Data on crystals of three elements: Young's modulus, Debye temperature and volume per atom

Calculations with EAM in LAMMPS provided the Young's modulus, Debye temperature and volume per atom for the 18 crystals of three elements in the following table.

| crystal | structure | Young's modulus (GPa) | elastic Debye temperature (K) | volume per atom (Å³) |
|---|---|---|---|---|
| CoNiPt2 | Pmmm | 168 | 276 | 12.75 |
| FeCo2Pd3 | Pmm2 | 153 | 330 | 13.21 |
| TiTaMo | P3m1 | 186 | 335 | 17.11 |
| Co2PdPt | P4/mmm | 180 | 317 | 12.99 |
| CoCuAg2 | C2/m | 116 | 289 | 14.60 |
| Cu2AgPt | C2/m | 112 | 250 | 13.66 |
| FeNi2Pd | R3m | 140 | 340 | 12.25 |
| Al2NiPt5 | I4/mmm | 179 | 282 | 14.47 |
| FeCo2Ni | P2/m | 157 | 390 | 11.15 |
| Co2NiPt | Cmmm | 165 | 317 | 11.76 |
| Fe2Co3Pt3 | P-4m2 | 150 | 280 | 12.36 |
| Cu6AuPd | Fm-3m | 75 | 225 | 12.92 |
| TaW2Mo2 | Cm | 315 | 371 | 16.19 |
| Fe2NiPt | Pmmm | 118 | 269 | 11.83 |
| FeNi2Mo2 | C2/m | 172 | 377 | 13.32 |
| TiPdPt2 | P4mm | 124 | 236 | 15.56 |
| Fe5Ni4Pt3 | Pm | 126 | 278 | 11.67 |
| TiTaCo2 | P4/mmm | 123 | 292 | 14.03 |

In this set of crystals, the Young's modulus does not follow the volume per atom in any clear way.